### Calculated densities of states near the Fermi level of crystals that contain lithium

Calculations with PW91 in FLEUR gave the densities of states near the Fermi level shown below for 8 crystals that contain lithium. Structural relaxation was done separately, with PBEsol, prior to these calculations. No calculation is needed for the mean atomic mass, which follows from the formula.

| crystal | structure | mean atomic mass (u) | DOS within 0.2 eV of the Fermi level (states/eV per atom) |
|---|---|---|---|
| Li2Au5 | C2/m | 142.68 | 0.28 |
| LiAl | Fd-3m | 16.96 | 0.17 |
| Li2AlPTe | P4/mmm | 39.89 | 0.18 |
| LiAuPbN2 | P-4m2 | 87.82 | 0.30 |
| Cs2LiAsI6 | P4/mmm | 110.91 | 0.34 |
| LiSn2As2 | R-3m | 78.84 | 0.31 |
| Li2GaPTe | P4/mmm | 48.44 | 0.25 |
| Li2InPTe | P4/mmm | 57.45 | 0.25 |

The density of states near the Fermi level is highest for Cs2LiAsI6, at 0.34 states/eV per atom, and lowest for LiAl, at 0.17 states/eV per atom. The mean atomic mass and the density of states near the Fermi level tend to rise together. Where the mean atomic mass is higher, the density of states near the Fermi level is mostly higher. The tendency does not hold for Li2Au5 and LiSn2As2. Although Li2Au5 has the higher mean atomic mass, 142.68 u against 78.84 u, its density of states near the Fermi level of 0.28 states/eV per atom is lower than the 0.31 states/eV per atom of LiSn2As2.